**Minimum optical phonon frequency, volume per atom and shear modulus of crystals that contain arsenic**

I calculated the minimum optical phonon frequency, volume per atom and shear modulus of 6 crystals that contain arsenic with PBE+D3(BJ), using VASP 6.6.1, and the values are collected in the table below.

```
crystal    structure  min. optical phonon at Γ (cm⁻¹)  volume per atom (Å³)  shear modulus (GPa)
TiAsCl          P3m1                            140.8                 20.40                   24
As2Te2Se        R-3m                             56.2                 25.49                   30
ScAsTe2Se        R3m                             49.6                 25.55                   34
As2Te2ICl       P3m1                             24.9                 28.55                   18
ZnCdAsI         P3m1                             28.2                 29.20                   12
SbAsI3Cl3         P3                             47.1                 34.56                    5
```

SbAsI3Cl3 comes out on top in volume per atom at 34.56 Å³, while TiAsCl sits at the bottom with 20.40 Å³. As far as I can see, volume per atom tends to drop as minimum optical phonon frequency rises in this set. I'd point out SbAsI3Cl3 and As2Te2ICl as a counterexample. SbAsI3Cl3 has a minimum optical phonon frequency of 47.1 cm⁻¹ and As2Te2ICl one of 24.9 cm⁻¹, while their volumes per atom are 34.56 Å³ and 28.55 Å³, so the volume per atom of SbAsI3Cl3 is larger. For the 3 crystals that contain iodine I get a mean volume per atom of 30.77 Å³, against 23.81 Å³ for all the others.

Calculations of this kind do not tell us whether all of these crystals can actually be made, and some of them exist only on paper.